Volume per atom and density of crystals of space group Amm2

For 17 crystals of space group Amm2, the volume per atom and density given here were calculated with PET-MAD-S 1.6, using UPET 0.3.1.

| crystal | volume per atom (Å³) | density (g/cm³) |
|---|---|---|
| KLaTi2O6 | 11.91 | 5.154 |
| Si3GeC4 | 10.74 | 3.961 |
| Si5Ge | 20.58 | 2.865 |
| TaNb2N3 | 10.88 | 10.400 |
| TiTa2CN2 | 11.40 | 10.918 |
| TiAl6Ru3 | 14.13 | 6.028 |
| W2Si3Ge | 13.76 | 10.550 |
| SiGe4SnPb2 | 28.42 | 6.220 |
| Ta3NbO10 | 17.20 | 5.489 |
| NbTlF8 | 13.58 | 5.495 |
| BaTi2PbO6 | 12.80 | 6.959 |
| AlIn3P2N2 | 18.74 | 5.112 |
| Ba2ZrTiO6 | 14.06 | 6.019 |
| HfNbSi4 | 15.43 | 6.885 |
| Sc3Al2BN6 | 11.19 | 3.508 |
| TiSnPb2S6 | 28.10 | 4.569 |
| Ga4Au4TeSe6S | 36.19 | 4.876 |

Among these crystals, Ga4Au4TeSe6S has the largest volume per atom, at 36.19 Å³, and Si3GeC4 the smallest, at 10.74 Å³. No clear connection between the volume per atom and the density can be seen among these crystals. Density equals the mean atomic mass divided by the volume per atom. With the mass in u and the volume in Å³, multiplying by 1.6605 gives the density in g/cm³.